**Computed density, mean nearest-neighbour distance and density of states near the Fermi level for crystals of space group P4/mmm**

The table lists 12 crystals of space group P4/mmm with their density, mean nearest-neighbour distance and density of states near the Fermi level. All values were calculated with r2SCAN in VASP.

| crystal | density (g/cm³) | mean nearest-neighbour distance (Å) | DOS within 0.2 eV of the Fermi level (states/eV per atom) |
|---|---|---|---|
| SrLaFe2O5 | 5.913 | 2.125 | 0.239 |
| ZnAgH2 | 6.316 | 1.911 | 0.157 |
| Sr2TiTaO6 | 6.570 | 2.134 | 0.213 |
| AlFe5Si4 | 6.700 | 2.347 | 0.233 |
| La2AlRuO6 | 7.179 | 2.056 | 0.184 |
| Sr2TaBiO6 | 7.183 | 2.231 | 0.096 |
| TiTaSn2O6 | 7.346 | 2.128 | 0.327 |
| PtPb3TeSe3 | 8.992 | 2.951 | 0.330 |
| NiCu5 | 9.239 | 2.500 | 0.429 |
| In3Au | 9.511 | 3.048 | 0.394 |
| NiAu2Sn | 14.132 | 2.834 | 0.590 |
| Ta5Mo3 | 14.528 | 2.769 | 0.910 |

Crystals with a higher density mostly have a higher density of states near the Fermi level as well. Sr2TaBiO6 and SrLaFe2O5 go against this. Sr2TaBiO6 has a higher density (7.183 g/cm³ against 5.913 g/cm³), yet its density of states near the Fermi level is lower (0.096 states/eV per atom against 0.239 states/eV per atom). Ta5Mo3 has the highest density of states near the Fermi level in the table, 0.910 states/eV per atom. Sr2TaBiO6 has the lowest, 0.096 states/eV per atom. The 5 crystals that contain oxygen have a mean density of states near the Fermi level of 0.212 states/eV per atom. The others have a mean of 0.435 states/eV per atom.